The table lists the ionisation energy, band gap and electron affinity of 6 films that contain oxygen, calculated with HSE06+D3(BJ) in the unnamed code. Before the properties were calculated, each structure had been relaxed at the PBE level.

```
crystal          crystal structure    film  ionisation energy (eV)  band gap (eV)  electron affinity (eV)
InCuO2(11-20)                 R-3m   6.7 Å                    5.40           1.44                    3.97
GaCuO2(10-10)             P6_3/mmc  13.1 Å                    5.84           1.92                    3.92
ScInCdO4(11-20)                R3m   8.7 Å                    6.37           2.83                    3.54
HfO2(001)                   P2_1/c   5.3 Å                    8.10           5.86                    2.24
NaNbO3(10-11)                  R-3   4.5 Å                    7.60           5.44                    2.15
Rb2SnO2(100)            P2_12_12_1   8.8 Å                    2.99           2.34                    0.65
```

On the whole, the ionisation energy and the band gap rose together: crystals whose ionisation energy was higher mostly also had a larger band gap. For InCuO2(11-20) and Rb2SnO2(100), the relation was reversed: InCuO2(11-20) had the higher ionisation energy (5.40 eV, compared with 2.99 eV), yet its band gap (1.44 eV) was smaller than that of Rb2SnO2(100) (2.34 eV).